The table below lists the elastic constant C11 and degree of spin polarisation near the Fermi level of 10 crystals with the Heusler structure. All values were calculated with r2SCAN in the unnamed plane-wave code.

```json
[
  {"crystal": "MnNi2Sb", "C11 (GPa)": 154, "degree of spin polarisation (%)": 14.70},
  {"crystal": "FeRu2Sn", "C11 (GPa)": 319, "degree of spin polarisation (%)": 19.44},
  {"crystal": "AlFeCo2", "C11 (GPa)": 391, "degree of spin polarisation (%)": 32.32},
  {"crystal": "MnGaNi2", "C11 (GPa)": 119, "degree of spin polarisation (%)": 50.46},
  {"crystal": "ZnFeCo2", "C11 (GPa)": 208, "degree of spin polarisation (%)": 63.06},
  {"crystal": "CrGaCo2", "C11 (GPa)": 270, "degree of spin polarisation (%)": 67.20},
  {"crystal": "Ti2VPt", "C11 (GPa)": 261, "degree of spin polarisation (%)": 67.85},
  {"crystal": "FeCo2Pb", "C11 (GPa)": 216, "degree of spin polarisation (%)": 80.75},
  {"crystal": "TiAl2Pt", "C11 (GPa)": 222, "degree of spin polarisation (%)": 81.25},
  {"crystal": "MnCo2Si", "C11 (GPa)": 355, "degree of spin polarisation (%)": 99.17}
]
```

The elastic constant C11 is highest for AlFeCo2 (391 GPa). It is lowest for MnGaNi2 (119 GPa). In these data, the degree of spin polarisation near the Fermi level and the elastic constant C11 appear unrelated.